Calculated elastic constant C11, elastic constant C13 and mean nearest-neighbour distance for crystals of space group R-3m

I calculated the elastic constant C11, elastic constant C13 and mean nearest-neighbour distance of 15 crystals of space group R-3m with PBEsol in VASP, and the table below lists the results.

```
crystal    C11 (GPa)  C13 (GPa)  mean nearest-neighbour distance (Å)
InOF          237.80     137.31                               2.2150
AlGaCu2O4     268.11     102.59                               1.8751
ScAl2InN4     442.46      94.01                               2.1238
Mg2Pt3O8      250.66      85.90                               2.0335
Ca2MgP2O8     197.65      73.74                               1.6883
TiNiSi4       229.50      73.46                               2.3528
B6Sb          386.30      52.66                               1.8108
KCu3O2         97.22      41.76                               1.9467
GaCuSe2        77.09      38.94                               2.3234
CsYF4          87.53      32.14                               2.3360
Lu2C          175.42      23.97                               2.3831
BaHgSe2        23.62      21.79                               2.6388
Sc3GaH12       46.65       7.08                               1.8500
K4CdBi2        22.03       5.53                               3.2328
Cs2Ge2O3      102.55       5.01                               2.2455
```

- On the whole, the elastic constant C11 is higher where the elastic constant C13 is higher.
- InOF does not fit this: its elastic constant C13 is higher than that of B6Sb (137.31 GPa against 52.66 GPa), yet its elastic constant C11 is lower (237.80 GPa against 386.30 GPa).
- The highest elastic constant C11 here belongs to ScAl2InN4, at 442.46 GPa. At the other end is K4CdBi2, with 22.03 GPa.